Maximum gap near the Fermi level and change in volume per atom across point defects in crystals that contain beryllium

Here are 7 point defects in crystals that contain beryllium. We calculated their maximum gap near the Fermi level and change in volume per atom with r2SCAN+D3(BJ), using the unnamed code.

| crystal | crystal structure | defect | max. gap near the Fermi level (eV) | change in volume (%) |
|---|---|---|---|---|
| BeTe | zinc blende | 12.5% S | 2.17 | -4.8 |
| BeAg2SiS4 | I-4 | Ga-doped, cell of 40 atoms | 2.73 | 0.7 |
| BeCdSn2P4 | I-4 | Sb-doped, cell of 32 atoms | 1.00 | 0.7 |
| BeCdSn2As4 | I-42m | Li-doped, cell of 40 atoms | 0.32 | 1.2 |
| BeCdHgSe3 | P3m1 | Al-doped, cell of 24 atoms | 0.40 | 3.6 |
| BeCl2 | Ibam | Br-doped, cell of 30 atoms | 6.78 | 1.4 |
| Zn4BeTe2Se3 | Imm2 | Ga-doped, cell of 30 atoms | 1.31 | 1.3 |

For the maximum gap near the Fermi level, the two ends are Br-doped BeCl2 at 6.78 eV and Li-doped BeCdSn2As4 at 0.32 eV. What about the change in volume per atom and the maximum gap near the Fermi level? In this table I don't see a clear link between them. There are 3 crystals here that contain cadmium. On average their maximum gap near the Fermi level is 0.57 eV, against 3.25 eV for the remaining ones.